**Computed net spin moment per atom and formation energy for crystals of four elements**

Using ABINIT 10.8.3 with PBE, we computed the net spin moment per atom and formation energy of 9 crystals of four elements, and the table reports the results. The mean atomic mass is given for reference and follows from the formula, not from the calculations.

| crystal | mean atomic mass (u) | net moment per atom (μB) | formation energy (eV/atom) |
|---|---|---|---|
| TaNbCoRu5 (Pmm2) | 104.8 | 0.0 | −0.1636 |
| K6CrRhF12 (R-3m) | 30.9 | 0.1 | −2.5685 |
| ZrTi2MoO8 (C222) | 34.2 | 0.2 | −2.7405 |
| NaCrP2S7 (C2) | 32.9 | 0.3 | −0.5113 |
| NaNb2FeO6 (P4/mmm) | 36.1 | 0.3 | −1.9944 |
| Ba2VFeO6 (P4/mmm) | 47.7 | 0.4 | −2.3317 |
| CrInCN (P4/mmm) | 48.2 | 0.6 | 0.7676 |
| Na2MgMn3O8 (R-3m) | 25.9 | 0.6 | −1.8729 |
| ZrMn2SnO6 (R3) | 41.6 | 1.0 | −2.0077 |

No systematic connection between the formation energy and the net spin moment per atom is apparent in these results. The values of the net spin moment per atom span a range between TaNbCoRu5, at 0.0 μB, and ZrMn2SnO6, at 1.0 μB.